Computed band gap, effective hole mass and effective electron mass, crystals of 5 elements

Here we list 12 crystals of 5 elements together with their band gap, effective hole mass and effective electron mass. The values are results of r2SCAN calculations that we run in VASP. The mean atomic mass is not a calculated result. It follows from the formula.

| crystal | structure | band gap (eV) | mean atomic mass (u) | hole mass (mₑ) | electron mass (mₑ) |
|---|---|---|---|---|---|
| ZnCd4HgSe5S | P1 | 0.887 | 95.2 | 0.235 | 0.09 |
| Mg2Cd2TeSeS2 | Amm2 | 1.640 | 68.0 | 0.467 | 0.20 |
| Sc3Al3In5BN12 | P31m | 1.361 | 40.4 | 0.848 | 0.20 |
| ZnCd3Si2Ge2O12 | P1 | 2.772 | 39.8 | 1.747 | 0.26 |
| Be2SiGeAs3P | P1 | 0.896 | 46.8 | 0.229 | 0.31 |
| MgAl2Ga2CdO8 | Imm2 | 3.484 | 32.7 | 2.430 | 0.31 |
| Y2Sc4AlGaN8 | P1 | 0.957 | 35.4 | 0.533 | 0.33 |
| ScAl4Ga2InP8 | Pm | 1.391 | 40.9 | 0.418 | 0.64 |
| MgCdSi4Sn2O12 | C2 | 3.724 | 33.9 | 1.403 | 0.82 |
| Ba2SrZr2SnO9 | Cmmm | 4.221 | 53.8 | 1.236 | 0.91 |
| YTaNbInO8 | P2 | 3.930 | 50.5 | 1.930 | 1.81 |
| LuYTaNbO8 | P2 | 4.013 | 55.5 | 1.792 | 3.86 |

In most cases, a larger band gap goes together with a larger effective electron mass. The tendency does not hold for Mg2Cd2TeSeS2 and Be2SiGeAs3P. With 1.640 eV against 0.896 eV, Mg2Cd2TeSeS2 has the larger band gap, yet its effective electron mass (0.20 mₑ) is smaller than that of Be2SiGeAs3P (0.31 mₑ). At the top of the range for effective electron mass stands LuYTaNbO8 with 3.86 mₑ. At the bottom stands ZnCd4HgSe5S with 0.09 mₑ.